The table below lists the band gap, volume per atom and bulk modulus of 11 crystals of four elements, as calculated with r2SCAN+D3(BJ) in the unnamed plane-wave code.

\begin{tabular}{lrrrr}
\hline
crystal & structure & band gap (eV) & volume per atom (Å³) & bulk modulus (GPa) \\
\hline
ThCa2HfBr12 & Pmm2 & 1.61 & 28.37 & 24.4 \\
Hg3Bi2S2Cl8 & C2/m & 3.40 & 26.66 & 31.3 \\
ZrHf2Te2S4 & C2/m & 0.61 & 26.23 & 29.5 \\
ZrHf2Se2S4 & C2/m & 1.06 & 23.57 & 35.7 \\
Ca3Ag3Bi2P & P-6 & 0.00 & 23.53 & 60.5 \\
ZrHf2PtS8 & P-1 & 0.89 & 21.60 & 37.1 \\
Zn2Ge2AsP3 & C2 & 1.35 & 20.20 & 83.6 \\
Al3Ga2InN6 & P31m & 2.68 & 11.41 & 197.0 \\
SiGeSn2O8 & P2/m & 2.43 & 10.19 & 248.5 \\
Mg2HfSiO6 & R3 & 5.70 & 9.83 & 173.7 \\
Mg2TiSiO6 & R3 & 3.95 & 9.36 & 198.4 \\
\hline
\end{tabular}

When the crystals are compared in pairs, the one with the larger volume per atom usually has the lower bulk modulus. A counterexample is Hg3Bi2S2Cl8, whose volume per atom (26.66 Å³) is larger than that of ZrHf2Te2S4 (26.23 Å³) but whose bulk modulus (31.3 GPa) is higher than the value for ZrHf2Te2S4 (29.5 GPa). The 3 crystals that contain silicon have a mean bulk modulus of 206.9 GPa, against 62.4 GPa for the rest. Of the crystals listed, SiGeSn2O8 has the highest bulk modulus, 248.5 GPa, and ThCa2HfBr12 has the lowest bulk modulus, 24.4 GPa.